I calculated the density of states near the Fermi level and formation energy of 21 crystals that contain strontium with r2SCAN, using GPAW, and the values are collected below. Only the mean atomic mass is not a calculated quantity here, since it follows from the formula.

| crystal | mean atomic mass (u) | DOS within 0.2 eV of the Fermi level (states/eV per atom) | formation energy (eV/atom) |
|---|---|---|---|
| Sr2TiVO6 (P4/mmm) | 37 | 0.2 | −3.21 |
| KSrTaNbO6 (F-43m) | 50 | 0.2 | −3.03 |
| SrNb2PbO6 (I-42m) | 58 | 0.3 | −2.64 |
| SrRuO3 (I4/mcm) | 47 | 0.2 | −2.04 |
| SrIr2PbO6 (P-6m2) | 78 | 0.5 | −1.27 |
| SrSnP (P4/nmm) | 79 | 0.3 | −0.88 |
| SrPd2AsP (I4mm) | 81 | 0.4 | −0.86 |
| SrPd2Sb2 (P4/nmm) | 109 | 0.4 | −0.83 |
| SrPd2Sb2 (I4/mmm) | 109 | 0.4 | −0.82 |
| NaSr2SiBr (P4mm) | 61 | 0.1 | −0.81 |
| SrPd2BiAs (I4mm) | 117 | 0.4 | −0.70 |
| SrPtSn3 (I4mm) | 128 | 0.3 | −0.65 |
| SrSn2 (P6/mmm) | 108 | 0.4 | −0.46 |
| SrAg2BiP (I4mm) | 109 | 0.5 | −0.38 |
| SrAg2Ge2 (I4/mmm) | 90 | 0.3 | −0.36 |
| SrSi2 (P6/mmm) | 48 | 0.6 | −0.35 |
| SrHfB2C2 (P-3m1) | 52 | 0.2 | −0.18 |
| Sr3Hf3In2C2 (P-4m2) | 105 | 0.2 | −0.10 |
| Na4SrSeC (P-6m2) | 39 | 0.2 | −0.02 |
| Sr3Ga (Fm-3m) | 83 | 0.7 | 0.00 |
| SrCu4CS (P-6m2) | 55 | 0.2 | 0.43 |

There is no clear pattern connecting the formation energy with the mean atomic mass in these data.